Each of the 7 crystals that contain chromium in the table was calculated with PBE using VASP, and the columns give their net spin moment per atom, density and elastic constant C33.

```
crystal     structure  net moment per atom (μB)  density (g/cm³)  C33 (GPa)
TaCrC2         P4/mmm                      0.56           10.311     611.34
TiCrN2         P4/mmm                      0.62            5.733     587.68
HfCrN2         P4/mmm                      0.72           10.105     538.41
TiCrCN         P4/mmm                      0.59            5.535     507.13
ZrCrN2         P4/mmm                      0.73            6.521     498.36
CrAgS2            R3m                      0.75            5.046     160.00
Cs2CrAgCl6      P-3m1                      0.30            3.385      25.55
```

The highest elastic constant C33 in the table belongs to TaCrC2 (611.34 GPa), the lowest to Cs2CrAgCl6 (25.55 GPa). The density and the elastic constant C33 go roughly hand in hand: a higher density usually comes with a higher elastic constant C33.

The trend does not hold for HfCrN2 and TiCrN2. With 10.105 g/cm³, HfCrN2 has the higher density (against 5.733 g/cm³ for TiCrN2), but its elastic constant C33 is lower: 538.41 GPa against 587.68 GPa. The mean elastic constant C33 is 532.89 GPa for the 4 crystals that contain nitrogen and 265.63 GPa for all other crystals in the table. Exchanging one element for its heavier neighbours in the same group gives no steady trend in the elastic constant C33, as TiCrN2 587.68 GPa, ZrCrN2 498.36 GPa, HfCrN2 538.41 GPa shows.